Listed below are 7 crystals that contain zirconium together with their mean nearest-neighbour distance and effective hole mass. Each value is the result of an LDA calculation performed in VASP 6.6.1.

```
crystal          structure  mean nearest-neighbour distance (Å)  hole mass (mₑ)
ZrHf3O8               P2/m                               2.0620           1.910
CaZrO3                Pnma                               2.1203           0.828
Zr3HfTe2S2O4            P1                               2.2741           0.622
Cs2ZrI5Br             I4mm                               3.0203           0.588
MgZrInIr             F-43m                               2.8192           0.555
ZrHf2Se2S4            C2/m                               2.5389           0.456
ZrPtGe        half-Heusler                               2.6420           0.397
```

There is a general tendency for the effective hole mass to be smaller in crystals with a larger mean nearest-neighbour distance. The tendency does not hold for Cs2ZrI5Br and ZrHf2Se2S4: with 3.0203 Å the mean nearest-neighbour distance of Cs2ZrI5Br is larger than the 2.5389 Å of ZrHf2Se2S4, while the effective hole mass of Cs2ZrI5Br, 0.588 mₑ, is larger than that of ZrHf2Se2S4, 0.456 mₑ. The mean nearest-neighbour distance ranges from 2.0620 Å for ZrHf3O8 to 3.0203 Å for Cs2ZrI5Br.